The following table presents calculated values of the formation energy, volume per atom and minimum optical phonon frequency for 6 crystals of space group C2/m that contain antimony. The calculations were performed in the unnamed code with PBE.

```
crystal    formation energy (eV/atom)  volume per atom (Å³)  min. optical phonon at Γ (cm⁻¹)
GaBSb2                         0.5027                  20.3                            58.62
GaAlSb2                        0.0307                  23.9                            36.44
GaInSb2                        0.0243                  26.1                            19.18
Ni3Sn2Sb2                     -0.1813                  18.7                            84.70
Cd2Sb2O7                      -1.1789                  16.3                            69.86
Sr4AlSbO8                     -2.5639                  14.0                            95.64
```

- Among these crystals, the volume per atom is largest for GaInSb2 (26.1 Å³) and smallest for Sr4AlSbO8 (14.0 Å³).
- Crystals with a higher minimum optical phonon frequency tend to have a smaller volume per atom, although the relation is not strict.
- Ni3Sn2Sb2 departs from this tendency: its minimum optical phonon frequency is higher than that of Cd2Sb2O7 (84.70 cm⁻¹ against 69.86 cm⁻¹), yet its volume per atom is larger (18.7 Å³ against 16.3 Å³).